## Values of degree of spin polarisation near the Fermi level and net spin moment per atom obtained for crystals that contain iron

Calculations with PBEsol in CP2K gave the degree of spin polarisation near the Fermi level and net spin moment per atom of 16 crystals that contain iron, which are collected in the table below. The crystal structures had been relaxed with r2SCAN before these calculations were made. The mean atomic mass did not come from the calculations. It was obtained directly from the formula of each crystal. Not all of these crystals were necessarily accessible in practice. The calculations did not address this, and some structures were purely hypothetical.

| crystal | structure | degree of spin polarisation (%) | net moment per atom (μB) | mean atomic mass (u) |
|---|---|---|---|---|
| TiFeO3 | R-3 | 100 | 0.800 | 30.3 |
| AlFeCo2 | Heusler | 64 | 1.248 | 50.2 |
| LiFeSb | P4/nmm | 3 | 0.845 | 61.5 |
| Sr2NbFeO6 | P4/mmm | 39 | 0.405 | 42.0 |
| MnFe2CoPt2 | P4/mmm | 40 | 2.076 | 102.6 |
| SrYFe2O5 | P4/mmm | 52 | 0.848 | 40.9 |
| MnFe | CsCl type | 52 | 1.703 | 55.4 |
| BaYFe2O5 | P4/mmm | 68 | 0.883 | 46.4 |
| Fe3As | P6_3/mmc | 14 | 1.915 | 60.6 |
| Fe7Ru | Fm-3m | 36 | 2.328 | 61.5 |
| Fe3As | Pm-3n | 53 | 1.841 | 60.6 |
| Fe3Co2Pt | P-3m1 | 72 | 2.175 | 80.1 |
| MnFe3Co2 | P-3m1 | 12 | 2.350 | 56.7 |
| Ba2NbFeO6 | P4/mmm | 45 | 0.432 | 51.9 |
| Fe7Co | Fm-3m | 74 | 2.503 | 56.2 |
| FePt | CsCl type | 80 | 1.748 | 125.5 |

Within this table, the degree of spin polarisation near the Fermi level showed no consistent dependence on the mean atomic mass. The degree of spin polarisation near the Fermi level of MnFe3Co2 was 12 % and that of Fe7Co was 74 %, a clear difference, while their mean atomic mass was nearly equal at 56.7 u and 56.2 u.